The following entries cover 7 point defects in crystals that contain tellurium. Their outward shift of the neighbours and density of states near the Fermi level are calculated values, obtained with PBEsol in GPAW.

| crystal | crystal structure | defect | mean outward shift of neighbours (Å) | DOS within 0.4 eV of the Fermi level (states/eV per atom) |
|---|---|---|---|---|
| La8Te | P-62m | La vacancy (12-fold site), cell of 26 atoms | -0.1 | 1.427 |
| GaIn2Te3 | P-3m1 | In vacancy, cell of 23 atoms | 0.0 | 0.381 |
| CdSnPbTe3 | P3m1 | Sn-on-Te antisite (next to 3 Pb and 3 Sn), cell of 24 atoms | -0.1 | 0.331 |
| PtTeSe | P3m1 | Pt-on-Se antisite, cell of 27 atoms | 0.0 | 0.306 |
| Hf3Te2Se2S2 | – | Hf vacancy (next to 1 S, 3 Se and 2 Te), sheet, cell of 26 atoms | -0.1 | 0.259 |
| ZnSnTeC | R3m | Sn-on-Zn antisite, cell of 28 atoms | 0.0 | 0.234 |
| LiBTeS | Pmm2 | B-on-Li antisite, cell of 32 atoms | -0.3 | 0.218 |

Across the table, the outward shift of the neighbours does not follow the density of states near the Fermi level in any evident way. In this table the highest density of states near the Fermi level belongs to the La vacancy in La8Te (1.427 states/eV per atom) and the lowest to the B-on-Li antisite in LiBTeS (0.218 states/eV per atom).